Distance to the site's neighbours, substitution energy and change in volume per atom of niobium-doped crystals that contain germanium

The following table contains calculated values: the distance to the site's neighbours, substitution energy and change in volume per atom of 6 niobium-doped crystals that contain germanium, obtained with r2SCAN in VASP 6.6.1.

| crystal | crystal structure | defect | mean distance to neighbours (Å) | substitution energy (eV) | change in volume (%) |
|---|---|---|---|---|---|
| Hf2Ge | I4/mcm | Nb-doped, cell of 24 atoms | 3.18 | 0.3 | -0.84 |
| WMoSi3Ge | P4mm | Nb-doped, cell of 24 atoms | 2.65 | 0.0 | 1.02 |
| Ta3SiGe5 | C2 | Nb-doped, cell of 27 atoms | 2.78 | -0.4 | 0.03 |
| ZrHfGe2O8 | P422 | Nb-doped, cell of 48 atoms | 2.18 | 3.2 | -0.47 |
| ZrGe3O8 | Immm | Nb-doped, cell of 24 atoms | 2.03 | -2.9 | 3.09 |
| ScTaSiGeO8 | I-4m2 | Nb-doped, cell of 48 atoms | 2.13 | 0.7 | 0.01 |

The change in volume per atom ranges from -0.84 % for Nb-doped Hf2Ge to 3.09 % for Nb-doped ZrGe3O8. In general, a higher substitution energy goes together with a smaller change in volume per atom. An exception is Nb-doped WMoSi3Ge. Its substitution energy of 0.0 eV exceeds the -0.4 eV of Nb-doped Ta3SiGe5, but its change in volume per atom, 1.02 %, is larger than that of Nb-doped Ta3SiGe5, 0.03 %.